The calculations cover 13 crystals that contain zirconium. They were run with PBEsol in VASP. The table collects the resulting density of states near the Fermi level, formation energy and volume per atom. Note the difference in origin: the mean atomic mass is set by the formula, while the other values are calculated.

```
crystal     structure  DOS within 0.2 eV of the Fermi level (states/eV per atom)  mean atomic mass (u)  formation energy (eV/atom)  volume per atom (Å³)
ZrNbGe2O6      P4/mmm                                                      0.359                  42.5                     -1.9739                13.127
ZrNb2          I4/mmm                                                      1.479                  92.3                      0.0386                18.992
ZrHfN          Pmn2_1                                                      0.457                  94.6                     -1.4078                15.369
Zr2In3Au3        Amm2                                                      0.540                 139.7                     -0.3667                19.630
BaZrAl8          C2/m                                                      0.397                  44.4                     -0.1415                20.400
ZrTa3Si2         Fmm2                                                      0.587                 115.0                     -0.6392                16.470
Zr2CuSb3        P-4m2                                                      0.586                 101.9                     -0.5169                21.407
ZrHf5C2            C2                                                      0.738                 126.0                     -0.4617                17.701
Sc2ZrNbAg4       Pmm2                                                      1.012                  88.2                     -0.0251                18.417
ZrNbPb2O6        I4mm                                                      0.372                  69.5                     -2.3103                13.824
ZrMo3N4         P-3m1                                                      0.380                  54.4                     -0.8336                10.295
Ca2ZrMnBi4      P-4m2                                                      0.551                 132.8                     -0.3945                27.151
Zr3MoN4          Cmmm                                                      0.317                  53.2                     -1.5719                11.290
```

A higher density of states near the Fermi level usually means a higher formation energy in this table. The link is a tendency, not an exact one. One exception is ZrTa3Si2 against BaZrAl8. ZrTa3Si2 has the higher density of states near the Fermi level (0.587 states/eV per atom against 0.397 states/eV per atom). Yet its formation energy is lower: -0.6392 eV/atom against -0.1415 eV/atom. Split the table into two groups. The 4 crystals that contain niobium average 0.805 states/eV per atom in density of states near the Fermi level. The rest average 0.506 states/eV per atom. The range of the density of states near the Fermi level runs from 0.317 states/eV per atom for Zr3MoN4 to 1.479 states/eV per atom for ZrNb2.